# Point defects in crystals that contain tellurium: outward shift of the neighbours and maximum shift of a host atom

Here we look at 10 point defects in crystals that contain tellurium. Their outward shift of the neighbours and maximum shift of a host atom were calculated with PBE+D3(BJ), using VASP, and are collected in the table.

```
crystal	crystal structure	defect	mean outward shift of neighbours (Å)	max. shift of a host atom (Å)
Ga3InTe4	P3m1	Te-on-In antisite, cell of 32 atoms	0.242	1.167
In4TeSeS2	P3m1	Te vacancy, cell of 31 atoms	-0.341	0.360
MnBi2Te4	R-3m	Mn vacancy, cell of 27 atoms	0.001	0.257
Bi6TeSe5	P3m1	Se vacancy (site 2 of 5), cell of 35 atoms	-0.252	0.253
BiTeCl	P6_3mc	Cl vacancy, +1.6% biaxial strain in the (0001) plane, cell of 23 atoms	-0.134	0.237
Ti2Sn2TeS7	Pm	S-on-Sn antisite (site 2 of 2), cell of 24 atoms	-0.099	0.128
WMoTe2S2	P3m1	S vacancy (next to 3 W), cell of 23 atoms	-0.070	0.083
Bi3SbTe6	R3m	Sb-on-Bi antisite (site 3 of 3), cell of 30 atoms	-0.055	0.078
W2Mo2TeSe7	P3m1	Mo vacancy (next to 6 Se), cell of 35 atoms	-0.018	0.051
PtTeSe	P3m1	Se-on-Te antisite, cell of 27 atoms	-0.020	0.038
```

The maximum shift of a host atom does not follow the outward shift of the neighbours in any clear way for these crystals. Of the crystals in the table, 4 contain selenium. Their mean outward shift of the neighbours is -0.158 Å, compared with -0.019 Å for all the others. The outward shift of the neighbours ranges from -0.341 Å for the Te vacancy in In4TeSeS2 up to 0.242 Å for the Te-on-In antisite in Ga3InTe4.